In a series of unnamed-code calculations with r2SCAN, the maximum gap near the Fermi level and substitution energy were determined for 18 cadmium-doped crystals, and the table summarizes the outcome.

```
crystal      crystal structure                      defect  max. gap near the Fermi level (eV)  substitution energy (eV)
GaInCuAgSe4                I-4  Cd-doped, cell of 32 atoms                                0.21                       0.2
ZnSnAs2                  I-42d  Cd-doped, cell of 32 atoms                                0.26                       0.4
Cu2ZnSnS4                  I-4  Cd-doped, cell of 32 atoms                                0.53                       0.3
ScN                  rock salt  Cd-doped, cell of 54 atoms                                0.57                       6.6
ZnGa2SiAs4               I-42m  Cd-doped, cell of 40 atoms                                1.23                       1.3
Ga3InP4                   Amm2  Cd-doped, cell of 32 atoms                                1.32                       1.2
GaN                zinc blende  Cd-doped, cell of 32 atoms                                1.89                       3.9
Y3In2N5                   R-3m  Cd-doped, cell of 30 atoms                                1.96                       1.8
AlGa5N6                   P3m1  Cd-doped, cell of 48 atoms                                2.16                       4.1
ZnGeO3                     R3c  Cd-doped, cell of 40 atoms                                2.34                       1.1
ZnAlGaSe4                  I-4  Cd-doped, cell of 35 atoms                                2.45                       1.5
Mg3Zn2O5                I4/mmm  Cd-doped, cell of 50 atoms                                2.72                       4.1
TiAl2O5                   Cmcm  Cd-doped, cell of 48 atoms                                2.87                       7.9
CuBC4N4                  P-43m  Cd-doped, cell of 40 atoms                                3.01                       2.3
MgSe               zinc blende  Cd-doped, cell of 54 atoms                                3.18                       1.4
La2O3                    P-3m1  Cd-doped, cell of 45 atoms                                3.97                       8.2
MgZnSiGeO6                  R3  Cd-doped, cell of 40 atoms                                4.07                       4.2
SiO2                    P3_221  Cd-doped, cell of 54 atoms                                5.13                      11.4
```

The maximum gap near the Fermi level and the substitution energy broadly rise together: crystals whose maximum gap near the Fermi level is larger usually also have a higher substitution energy. One pair that departs from this trend is Cd-doped MgSe and Cd-doped ScN. Although the maximum gap near the Fermi level of Cd-doped MgSe is larger (3.18 eV compared with 0.57 eV), its substitution energy of 1.4 eV is lower than the 6.6 eV found for Cd-doped ScN. If only the 6 crystals that contain oxygen are considered, the average substitution energy is 6.2 eV, whereas the other crystals give an average of 2.1 eV. Of all the crystals listed, Cd-doped SiO2 shows the highest substitution energy (11.4 eV) and Cd-doped GaInCuAgSe4 the lowest (0.2 eV). The defects are neutral, and their energies refer to atoms exchanged with the pure elements.